Below are 6 sheets that contain oxygen. For each, density of states near the Fermi level and maximum atomic spin moment were calculated with PBE, using SIESTA 5.4.2.

```
crystal  DOS within 0.2 eV of the Fermi level (states/eV per atom)  max. spin moment of an atom (μB)
FeRhO4                                                       0.775                               2.1
NiClO                                                        0.657                               0.5
FeClO                                                        0.589                               3.9
FeCoO4                                                       0.581                               2.1
FeNiO4                                                       0.358                               1.9
FeCuO4                                                       0.305                               2.2
```

The maximum atomic spin moment is largest for FeClO (3.9 μB) and smallest for NiClO (0.5 μB). The maximum atomic spin moment and the density of states near the Fermi level show no clear relation in this table.